We take 6 crystals that contain cobalt and compare their formation energy, product of resistivity and mean free path and Drude plasma energy, calculated with r2SCAN using the unnamed code. Mean atomic mass is read off the composition, so it is not a result of the runs.

```
crystal   structure  formation energy (eV/atom)  resistivity × mean free path (×10⁻¹⁶ Ω m²)  Drude plasma energy (eV)  mean atomic mass (u)
NbAlCo2      P4/mmm                       −0.26                                       8.140                       5.5                 59.44
CoNiW2         Pmmm                        0.14                                       9.475                       5.5                121.33
AlCo2W       P4/mmm                       −0.19                                      13.282                       4.8                 82.17
Nb2CoSi2       Immm                       −0.69                                      13.344                       3.7                 60.18
Al5Co          P2/m                       −0.10                                      14.664                       5.2                 32.31
CoPdO2         R-3m                       −1.08                                      23.241                       3.8                 49.34
```

The formation energy spans from CoPdO2, at −1.08 eV/atom, to CoNiW2, at 0.14 eV/atom. Crystals with a higher Drude plasma energy tend to have a higher formation energy as well, though not in every case. Take NbAlCo2 and Al5Co: the Drude plasma energy is higher for NbAlCo2 (5.5 eV against 5.2 eV), but the formation energy is lower (−0.26 eV/atom against −0.10 eV/atom).